Elastic constant C11 and shear modulus across a set of crystals of space group Im-3m

In the following table, 8 crystals of space group Im-3m are compared by their elastic constant C11 and shear modulus. These values come from calculations with PET-OMat-S in UPET 0.3.1.

```json
[
  {"crystal": "Al4RhRu3", "C11 (GPa)": 299.91, "shear modulus (GPa)": 100},
  {"crystal": "Al3Ni4Sn", "C11 (GPa)": 186.86, "shear modulus (GPa)": 58},
  {"crystal": "Fe4Co3Pt", "C11 (GPa)": 170.33, "shear modulus (GPa)": 44},
  {"crystal": "Fe4Co3Ni", "C11 (GPa)": 175.79, "shear modulus (GPa)": 44},
  {"crystal": "Fe4Co3Pd", "C11 (GPa)": 170.32, "shear modulus (GPa)": 35},
  {"crystal": "La3ScAg4", "C11 (GPa)": 75.12, "shear modulus (GPa)": 19},
  {"crystal": "ScZn3Ag4", "C11 (GPa)": 79.84, "shear modulus (GPa)": 13},
  {"crystal": "Pd3Sn7", "C11 (GPa)": 85.63, "shear modulus (GPa)": 9}
]
```

The elastic constant C11 ranges from 75.12 GPa for La3ScAg4 up to 299.91 GPa for Al4RhRu3. When the crystals are compared, those with a higher shear modulus usually also show a higher elastic constant C11, though there may be exceptions. La3ScAg4 departs from this tendency: its shear modulus is higher than that of Pd3Sn7 (19 GPa against 9 GPa), yet its elastic constant C11 is lower (75.12 GPa against 85.63 GPa).